### Results for crystals that contain scandium: band gap and effective hole mass

The table lists band gap and effective hole mass for 10 crystals that contain scandium, calculated with WC in FLEUR MaX-R8.1. All structures were relaxed with PBE before these calculations.

```
crystal            band gap (eV)  hole mass (mₑ)
LaScO3 (P-3m1)             2.963            3.39
ScAl2GaN4 (P3m1)           2.727            0.65
Sc2AlInN4 (P3m1)           1.591            0.60
YScAlInN4 (Pmm2)           1.343            0.62
YScAl2N4 (Pmm2)            0.779            0.44
YSc2InN4 (P2/m)            0.753            0.40
ScAl2GaN4 (P4mm)           0.729            0.31
Sc4GaN5 (C2/m)             0.401            0.43
Y2ScAlN4 (I4/mmm)          0.398            0.35
YScAlN3 (P3m1)             0.314            0.42
```

Sorting by band gap roughly sorts by effective hole mass too: the larger the band gap, the larger the effective hole mass, on the whole. Not every pair follows the rule. The band gap of ScAl2GaN4 (P4mm) is larger than that of YScAlN3, 0.729 eV against 0.314 eV, yet its effective hole mass, 0.31 mₑ, is smaller than that of YScAlN3, 0.42 mₑ.